Mean nearest-neighbour distance and bulk modulus for crystals of space group Pmm2

This table gives the mean nearest-neighbour distance and bulk modulus of 12 crystals of space group Pmm2. The values come from PET-MAD-S 1.6 calculations run in UPET. The mean atomic mass is not a result of the calculations. It follows from the formula.

| crystal | mean nearest-neighbour distance (Å) | mean atomic mass (u) | bulk modulus (GPa) |
|---|---|---|---|
| GaIn3Sb4 | 2.746 | 112.65 | 43.7 |
| Ge7Pb | 2.503 | 89.45 | 54.6 |
| TaNb3P4 | 2.503 | 72.95 | 166.4 |
| Al3InSb2P2 | 2.499 | 62.65 | 60.2 |
| TiV2MoSi8 | 2.465 | 39.20 | 151.1 |
| Al4SbAs2P | 2.451 | 51.31 | 64.4 |
| In4SbAsN2 | 2.354 | 85.50 | 78.7 |
| NbWSiC | 2.314 | 79.21 | 232.4 |
| WMoSiC | 2.288 | 79.97 | 261.3 |
| TiNbN2 | 2.181 | 42.20 | 257.5 |
| VWC2 | 2.150 | 64.70 | 275.7 |
| Si3PbC4 | 1.931 | 42.44 | 190.3 |

The bulk modulus ranges from 43.7 GPa for GaIn3Sb4 to 275.7 GPa for VWC2. The mean nearest-neighbour distance mostly falls as the bulk modulus rises. Crystals with a higher bulk modulus usually show a smaller mean nearest-neighbour distance. TaNb3P4 and Al4SbAs2P form an exception. The bulk modulus of TaNb3P4 is 166.4 GPa, against 64.4 GPa for Al4SbAs2P. The mean nearest-neighbour distance of TaNb3P4 is 2.503 Å, which is larger than the 2.451 Å of Al4SbAs2P. Split the table by whether the crystals contain tungsten. The 3 that do have a mean bulk modulus of 256.5 GPa. The others average 118.5 GPa.